The table lists the mean nearest-neighbour distance and surface energy of 17 films that contain lithium, calculated with PET-OMat-S in UPET.

```
crystal,crystal structure,film,mean nearest-neighbour distance (Å),surface energy (J/m²)
Li2CrF6(100),P4_2/mnm,6.9 Å,1.8318,0.80
Na5LiC6(010),Imm2,18.2 Å,1.8927,0.40
LiFeP(100),P4/nmm,3.6 Å,2.2776,1.39
NaLiS2(010),C2/m,6.9 Å,2.3945,0.40
Li2ICl(11-20),R-3m,4.0 Å,2.4044,0.06
LiAl2Ni(110),Heusler,4.2 Å,2.4876,1.10
Li2ZnSi3(11-20),P3m1,6.1 Å,2.4889,0.80
LiNi2Sn(110),Heusler,8.5 Å,2.5188,1.02
Li2InNi(110),F-43m,4.3 Å,2.5581,0.78
LiGaTe2(11-20),R3m,8.7 Å,2.5991,0.15
Li2Zn(11-20),R3m,7.1 Å,2.6551,0.48
LiBr(001),rock salt,13.5 Å,2.6809,0.09
LiPd2Bi(110),P4/mmm,7.2 Å,2.7371,0.51
NaLi6Sc(10-10),R-3m,7.2 Å,2.9505,0.42
LiIn2(0001),CdI2 type,21.7 Å,3.0334,0.63
LiPb(110),CsCl type,7.4 Å,3.0619,0.45
Ca2LiMg(110),Heusler,5.6 Å,3.2607,0.42
```

The mean nearest-neighbour distance does not follow the surface energy in any clear way here. The mean nearest-neighbour distance ranges from 1.8318 Å for Li2CrF6(100) to 3.2607 Å for Ca2LiMg(110).